### Results for crystals that contain antimony: minimum direct gaps

For 17 crystals that contain antimony, the minimum direct gaps were calculated with rev-vdW-DF2 using Quantum ESPRESSO 7.5. The results are given in the table below. The mean atomic mass was not calculated but followed directly from the formula of each crystal. Not all of the crystals considered here are known to be accessible in practice, since some exist only on paper, and calculations of this kind do not settle the question.

| crystal | structure | mean atomic mass (u) | minimum direct gap (eV) |
|---|---|---|---|
| Sb2O3 | P2_1/c | 58 | 2.49 |
| BSbN2 | P-3m1 | 40 | 2.26 |
| Sb2O3 | Pccn | 58 | 1.96 |
| B2SbN3 | P-3m1 | 31 | 1.80 |
| B3SbN2 | R32 | 30 | 1.07 |
| Sn2SbS2Br3 | Cmc2_1 | 83 | 0.88 |
| SbI3Cl8 | P-1 | 66 | 0.83 |
| Sb2TeO2 | R3m | 81 | 0.82 |
| Sn2SbS2I3 | Cmcm | 100 | 0.65 |
| Sb2S3 | P-3m1 | 68 | 0.40 |
| ScSbTe2Se | R3m | 100 | 0.32 |
| GeSnSb8S14 | P2/m | 67 | 0.28 |
| Ge2Sb2Se2S3 | P3m1 | 71 | 0.24 |
| Ge2BiSb3S8 | Cm | 70 | 0.24 |
| SnBiSbTe4 | P2_1/m | 137 | 0.23 |
| GeSb2Te3Se | Cm | 111 | 0.20 |
| BiSbTe3 | P2_1/m | 143 | 0.16 |

- The minimum direct gap ranged from 0.16 eV for BiSbTe3 to 2.49 eV for Sb2O3 (P2_1/c).
- Crystals with a larger minimum direct gap generally had a lower mean atomic mass, although the trend was not strict.
- For Sn2SbS2Br3 and GeSnSb8S14, the relation was reversed: Sn2SbS2Br3 had the larger minimum direct gap (0.88 eV, compared with 0.28 eV), yet its mean atomic mass (83 u) was higher than that of GeSnSb8S14 (67 u).
- Averaged over the 3 crystals that contain oxygen, the minimum direct gap was 1.76 eV, whereas the average over the rest was 0.68 eV.